# A look at product of resistivity and mean free path and lattice parameter b in crystals of space group Pmmm that contain silver

None of the numbers below were measured. The product of resistivity and mean free path and lattice parameter b of these 6 crystals of space group Pmmm that contain silver were calculated with PBEsol in VASP.

```
crystal   resistivity × mean free path (×10⁻¹⁶ Ω m²)   b (Å)
Co3Ag                                            7.1  3.4615
AgPt                                             9.3  3.9628
TiAlCoAg                                         9.4  4.1310
Al5Ag                                            6.9  3.9961
Al3Ag                                            7.4  4.0255
Ag3Pt                                           10.9  4.0389
```

A larger product of resistivity and mean free path mostly comes with a larger lattice parameter b. Co3Ag and Al5Ag go against this trend. Co3Ag has the larger product of resistivity and mean free path (7.1 ×10⁻¹⁶ Ω m² against 6.9 ×10⁻¹⁶ Ω m²), yet its lattice parameter b is smaller, at 3.4615 Å against 3.9961 Å.